Using VASP at the PBE+D3(BJ) level, we calculated the density and volume per atom of 17 crystals of space group R3m. The values are listed below. Note the mean atomic mass column: it comes straight from the formula rather than from the calculations.

\begin{tabular}{lrrr}
\hline
crystal & density (g/cm³) & mean atomic mass (u) & volume per atom (Å³) \\
\hline
HgSnTeSe & 6.7 & 131.5 & 32.6 \\
BiSb3Te4Se2 & 6.8 & 124.3 & 30.2 \\
HgSiSb2 & 6.6 & 118.0 & 29.9 \\
SnSb2Te2Se2 & 6.4 & 110.8 & 28.9 \\
AgBiAsI & 7.8 & 129.7 & 27.5 \\
In2Te2S & 6.3 & 103.4 & 27.4 \\
LiYI2F2 & 4.3 & 64.6 & 25.0 \\
GaInTeSe2 & 6.3 & 94.0 & 24.8 \\
Ga2TeSe2 & 6.1 & 85.0 & 23.0 \\
InBBiAs & 7.8 & 102.4 & 21.9 \\
Re3WSe4S4 & 9.0 & 98.9 & 18.2 \\
Nb3ReS8 & 5.6 & 60.1 & 17.9 \\
Mo2SeS3 & 5.7 & 61.2 & 17.7 \\
W3MoS8 & 7.2 & 75.3 & 17.3 \\
InBSbN & 6.3 & 65.3 & 17.3 \\
CdGeN2 & 6.5 & 53.3 & 13.7 \\
AlBPN & 3.0 & 20.7 & 11.4 \\
\hline
\end{tabular}

The highest density here is that of Re3WSe4S4, 9.0 g/cm³, and the lowest is found for AlBPN, 3.0 g/cm³. As the density becomes higher, the mean atomic mass mostly becomes higher too, with some exceptions. The trend does not hold everywhere. Compare Re3WSe4S4 and HgSnTeSe, with a density of 9.0 g/cm³ and 6.7 g/cm³ respectively. Although Re3WSe4S4 has the higher density, its mean atomic mass of 98.9 u is lower than the 131.5 u found for HgSnTeSe. Although the atoms of HgSnTeSe are heavier, it is the less dense of the two because they take up more room: a volume per atom of 32.6 Å³ against 18.2 Å³ for Re3WSe4S4. Since density is the mean atomic mass divided by the volume per atom, this accounts for the difference.